### Crystals of two elements compared by elastic constant C12, volume per atom and elastic constant C11

What follows is a table of 12 crystals of two elements. For each, the elastic constant C12, volume per atom and elastic constant C11 come from calculations with PET-MAD-S 1.6, carried out in UPET.

```
crystal              C12 (GPa)  volume per atom (Å³)  C11 (GPa)
Li3Ag (Fm-3m)            24.36                  16.5       27.8
LaMg2 (cubic Laves)      17.71                  28.0       61.3
Ca2Sb (I4/mmm)           19.38                  31.3       70.5
Al7Tl (R-3m)             59.17                  18.0      107.6
ScCu (CsCl type)         57.89                  17.1      132.2
MoPb2 (P6_222)           51.54                  22.1      145.7
ThP (CsCl type)          60.41                  22.6      153.3
BeSe (wurtzite)          45.58                  17.3      155.1
InPd2 (P6_3/mmc)        133.86                  16.7      191.8
AlRu (P2_13)            130.20                  13.8      298.1
CuIr (WC type)          169.60                  13.2      409.8
ScN (rock salt)          91.62                  11.2      425.9
```

- No crystal here exceeds Ca2Sb in volume per atom, which reaches 31.3 Å³, and none falls below ScN, at 11.2 Å³.
- As a rule of thumb, the elastic constant C12 runs against the volume per atom here. A crystal whose volume per atom is larger mostly has an elastic constant C12 that is lower.
- The tendency does not hold everywhere. Compared with Li3Ag, ThP has a larger volume per atom (22.6 Å³ against 16.5 Å³) but a higher elastic constant C12 (60.41 GPa against 24.36 GPa).
- Compare Li3Ag and InPd2. Their volume per atom hardly differs, at 16.5 Å³ and 16.7 Å³, while their elastic constant C12 is clearly apart, at 24.36 GPa and 133.86 GPa.